### Results for crystals of three elements: mean nearest-neighbour distance, effective electron mass and density

This table collects the mean nearest-neighbour distance, effective electron mass and density of 11 crystals of three elements. The values come from PBEsol calculations carried out in Quantum ESPRESSO 7.5. The column of mean atomic mass derives from composition alone.

```
crystal          structure  mean atomic mass (u)  mean nearest-neighbour distance (Å)  electron mass (mₑ)  density (g/cm³)
TiGe2O6                 C2                 32.12                                1.753               1.299             3.52
BaPS3               P2_1/c                 52.90                                2.259               1.221             3.50
RbAuCl4             P2_1/c                 70.71                                2.459               1.041             3.92
Ca2SbI                P3m1                 82.20                                3.074               0.664             3.63
Si2GeO6               C222                 24.98                                1.627               0.541             2.85
Na3Li5O4             P-43m                 13.97                                2.131               0.498             2.22
Ca4CdO5               Immm                 35.27                                2.363               0.445             4.37
AlB2N3                Imm2                 15.10                                1.614               0.398             3.46
CaSiO3    cubic perovskite                 23.23                                1.934               0.382             4.23
TaFeSb        half-Heusler                119.52                                2.548               0.337            11.68
CsHgF3    cubic perovskite                 78.10                                2.471               0.314             6.82
```

A higher density generally goes with a higher mean atomic mass. Compare CaSiO3 and BaPS3. The density is higher for CaSiO3 (4.23 g/cm³) than for BaPS3 (3.50 g/cm³), while the mean atomic mass is lower for CaSiO3 (23.23 u) than for BaPS3 (52.90 u).

BaPS3 is less dense than CaSiO3 even though its atoms are heavier. The reason is the volume per atom: 25.078 Å³ for BaPS3 against 9.117 Å³ for CaSiO3. Density equals the mean atomic mass divided by this volume. Ca4CdO5 and Ca2SbI form a further exception. Although Ca4CdO5 has a higher density (4.37 g/cm³, compared with 3.63 g/cm³ for Ca2SbI), its mean atomic mass is lower: 35.27 u, compared with 82.20 u. The lower density of Ca2SbI follows from the room its atoms occupy, 37.560 Å³ per atom against 13.404 Å³ for Ca4CdO5. This outweighs their greater mass, since density is mean atomic mass divided by volume per atom. The density ranges from 2.22 g/cm³ for Na3Li5O4 to 11.68 g/cm³ for TaFeSb.